The table below lists the substitution energy and maximum gap near the Fermi level of 13 point defects in crystals that contain tin, all calculated with PBE in VASP 6.6.1.

\begin{tabular}{lrrrr}
\hline
crystal & crystal structure & defect & substitution energy (eV) & max. gap near the Fermi level (eV) \\
\hline
Si3SnO8 & Immm & Al-doped, cell of 48 atoms & 0.4 & 3.288 \\
Zr2SiSnO8 & I-4m2 & Ga-doped, cell of 48 atoms & 5.3 & 3.267 \\
SiGeSnN4 & Pm & Ga-doped, cell of 28 atoms & -0.6 & 1.849 \\
Hf2TiSnO8 & P2 & N-doped, cell of 48 atoms & 5.2 & 1.834 \\
SrSnO3 & cubic perovskite & Hf-doped, cell of 40 atoms & -6.3 & 1.698 \\
MgZnSn4O10 & Amm2 & Ga-doped, cell of 48 atoms & 1.3 & 1.250 \\
Si2SnC3 & Cm & P-doped, cell of 24 atoms & 1.9 & 0.793 \\
Si2Ge3SnN8 & Pm & Bi-doped, cell of 28 atoms & 4.2 & 0.721 \\
CdSnS3 & R-3 & Bi-doped, cell of 30 atoms & 0.8 & 0.588 \\
Ge5SnN8 & R-3m & C-doped, cell of 28 atoms & 2.6 & 0.549 \\
NaSnP & Cmc2\_1 & Ge-doped, +1\% biaxial strain in the (10-10) plane, cell of 24 atoms & 1.2 & 0.388 \\
BaSnO3 & cubic perovskite & K-doped, cell of 40 atoms & 4.1 & 0.376 \\
Si14GeSn & P-42m & As-doped, cell of 32 atoms & 0.5 & 0.298 \\
\hline
\end{tabular}

The maximum gap near the Fermi level ranges from 0.298 eV for As-doped Si14GeSn up to 3.288 eV for Al-doped Si3SnO8. If you compare the maximum gap near the Fermi level with the substitution energy crystal by crystal, no clear trend appears.

The defects are taken as neutral. Their energies are given for atoms exchanged with the pure elements.